Here I report calculated density of states near the Fermi level and change in volume per atom for 10 point defects in crystals that contain silicon. All values come from PBEsol calculations carried out in the unnamed code.

```
crystal      crystal structure                      defect  DOS within 0.4 eV of the Fermi level (states/eV per atom)  change in volume (%)
Ta2Si                   I4/mcm                      25% Sn                                                       0.60                 5.160
La2AuPt3Si4                 C2  Ge-doped, cell of 30 atoms                                                       0.41                 0.540
ZrTiSi2                 P2_1/m                    12.5% Al                                                       0.41                 1.567
BaSi2                CdI2 type                    5.56% Na                                                       0.36                −0.079
TiSi2                     Fddd  As-doped, cell of 36 atoms                                                       0.35                 0.405
TaSi2SnC2                 Imm2                       10% N                                                       0.30                −0.742
Co3Ni2Si10                C2/m  Zn-doped, cell of 45 atoms                                                       0.25                 0.473
CoNi2Si6                  Immm  As-doped, cell of 36 atoms                                                       0.20                 1.298
Si9GeSnC                    Cm                     3.7% Co                                                       0.19                −1.170
Si2Sn                     C2/m                    8.33% As                                                       0.18                −0.836
```

I find the highest density of states near the Fermi level for Ta2Si with 25% Sn and the lowest for Si2Sn with 8.33% As, at 0.60 states/eV per atom and 0.18 states/eV per atom respectively. In general, the density of states near the Fermi level is higher where the change in volume per atom is larger, although the trend is not strict. An exception: As-doped CoNi2Si6 has a larger change in volume per atom than BaSi2 with 5.56% Na (1.298 % against −0.079 %), yet its density of states near the Fermi level of 0.20 states/eV per atom is lower than the 0.36 states/eV per atom of BaSi2 with 5.56% Na. Averaged over the 3 crystals that contain tin, the density of states near the Fermi level is 0.22 states/eV per atom. The remaining crystals average 0.37 states/eV per atom.